**Screening films with (11-20) faces by surface energy and band gap**

The surface energy and band gap shown below for 17 films with (11-20) faces were calculated with PBEsol, with every run done in GPAW 26.7.0.

```
crystal             crystal structure    film  surface energy (J/m²)  band gap (eV)
Cs2TiBr3Cl3(11-20)                R3m   3.7 Å                   0.11          1.998
ZnHgSeS(11-20)                   P3m1   4.0 Å                   0.17          2.132
ZnCdSeS(11-20)                    R3m   8.0 Å                   0.30          1.752
Pb2TeS(11-20)                    R-3m   8.7 Å                   0.33          1.045
Rb4PdPtC4(11-20)                P-3m1   8.0 Å                   0.37          0.788
GeSn2Te2S(11-20)                 P3m1   6.3 Å                   0.40          0.337
CdSnBiSb(11-20)                   R3m   9.4 Å                   0.40          0.000
AlInAsP(11-20)                   P3m1   8.1 Å                   0.57          1.441
Al2BAs3(11-20)                   P3m1   9.5 Å                   0.60          0.515
BaAgAs(11-20)                P6_3/mmc   6.8 Å                   0.85          0.000
PtTeSe(11-20)                    P3m1   7.8 Å                   1.00          0.000
ScInN2(11-20)                    P3m1   3.5 Å                   1.42          1.570
AlWN2(11-20)                     P3m1   8.9 Å                   1.47          0.000
Zr4AlPb(11-20)                  P-6m2  10.0 Å                   1.54          0.000
ZrMoN2(11-20)                   P-6m2   8.9 Å                   1.79          0.000
TiTaSi2(11-20)                   R-3m   3.6 Å                   1.99          0.000
Ti2C(11-20)                      R-3m   4.6 Å                   3.15          0.000
```

Where the band gap is larger, the surface energy is usually lower. ScInN2(11-20) goes against the trend when set beside CdSnBiSb(11-20). Its band gap is larger, 1.570 eV against 0.000 eV, while its surface energy is higher, 1.42 J/m² against 0.40 J/m². For the other crystals the mean surface energy is 0.80 J/m², whereas the 3 crystals that contain titanium average 1.75 J/m².